Density of states near the Fermi level and volume per atom of crystals that contain germanium

This table holds density of states near the Fermi level and volume per atom for 11 crystals that contain germanium. The values come from optB88-vdW calculations in CP2K 2026.2.

| crystal | structure | DOS within 0.2 eV of the Fermi level (states/eV per atom) | volume per atom (Å³) |
|---|---|---|---|
| Nb3Ge | Pm-3n | 1.452 | 17.33 |
| Ni2PdPtSiGe3 | Pm | 0.348 | 15.25 |
| Si2GeC | P6_3mc | 0.165 | 15.70 |
| Pt4SiGe3 | Pm | 0.275 | 16.96 |
| TaSiGe | Fdd2 | 0.295 | 15.97 |
| Pt2SiGe | Pmma | 0.195 | 16.02 |
| SiGe2Pb | P3m1 | 0.199 | 27.44 |
| GeSn | zinc blende | 0.067 | 30.78 |
| Ni4SiGe3 | Pm | 0.307 | 13.66 |
| Si4GeC5 | R3m | 0.162 | 11.21 |
| TiNbSiGe | Pmmm | 0.605 | 16.35 |

Knowing the volume per atom of a crystal in this table says little about its density of states near the Fermi level. Nb3Ge has the highest density of states near the Fermi level in the table (1.452 states/eV per atom), and GeSn has the lowest (0.067 states/eV per atom).